A look at crystals that contain cadmium through their band gap, formation energy and volume per atom

For 10 crystals that contain cadmium, we calculated the band gap, formation energy and volume per atom with r2SCAN, using the unnamed plane-wave code. The results are collected in the table that follows. One column is different in kind: the mean atomic mass is simply worked out from the formula of each crystal.

| crystal | structure | band gap (eV) | formation energy (eV/atom) | mean atomic mass (u) | volume per atom (Å³) |
|---|---|---|---|---|---|
| InCd | Fd-3m | 0.00 | 0.08 | 113.6 | 24.618 |
| CdCu2SnO4 | P-31m | 0.00 | -1.14 | 52.8 | 13.790 |
| Ti2CdSi | Pmmm | 0.00 | -0.26 | 59.1 | 16.395 |
| Cd2SbCl | R-3m | 0.00 | -0.40 | 95.5 | 26.783 |
| Cd5TeSe2S2 | I-4m2 | 0.93 | -0.73 | 91.2 | 28.560 |
| Zn3Cd2Te3Se2 | Cm | 1.20 | -0.64 | 96.2 | 28.574 |
| Zn2CdTe2Se | Cm | 1.23 | -0.63 | 96.2 | 28.502 |
| MgZn2CdTe4 | P-4m2 | 1.71 | -0.67 | 97.2 | 31.469 |
| Mg2BeCd2Te5 | R3m | 1.96 | -0.69 | 92.0 | 32.131 |
| MgCdTe2 | Cm | 2.03 | -0.81 | 98.0 | 34.504 |

Of all the crystals in the table, MgCdTe2 has the largest volume per atom, at 34.504 Å³, and CdCu2SnO4 has the smallest, at 13.790 Å³. There is a general tendency in the table for a larger band gap to go along with a larger volume per atom. One exception is Zn2CdTe2Se. Its band gap of 1.23 eV is larger than the 0.93 eV of Cd5TeSe2S2, but its volume per atom, at 28.502 Å³, is smaller than that of Cd5TeSe2S2, at 28.560 Å³. On average, the volume per atom is 30.623 Å³ for the 6 crystals that contain tellurium and 20.396 Å³ for the remaining ones.